Using SIESTA 5.4.2 at the PBE level, we obtain the density and mean nearest-neighbour distance of 7 crystals that contain manganese, listed in the table.

```
crystal     structure  density (g/cm³)  mean nearest-neighbour distance (Å)
MnSnO3            R-3             5.84                               2.1035
Mn2ZnO4      I4_1/amd             5.08                               1.9468
Y4MnFe3Si4      P-4m2             5.32                               2.5602
TaMnAlRu        F-43m            10.62                               2.6438
Mn3FeSi4           R3             6.02                               2.2851
MnCd        CsCl type             7.84                               2.8451
MnFePd2        P4/mmm             9.24                               2.7020
```

The largest value of the mean nearest-neighbour distance belongs to MnCd (2.8451 Å) and the smallest to Mn2ZnO4 (1.9468 Å). Sorting by density, we find that the mean nearest-neighbour distance mostly rises along with it. A case that does not fit is the comparison of TaMnAlRu (density 10.62 g/cm³, mean nearest-neighbour distance 2.6438 Å) with MnCd (density 7.84 g/cm³, mean nearest-neighbour distance 2.8451 Å), where the higher density is accompanied by a smaller mean nearest-neighbour distance.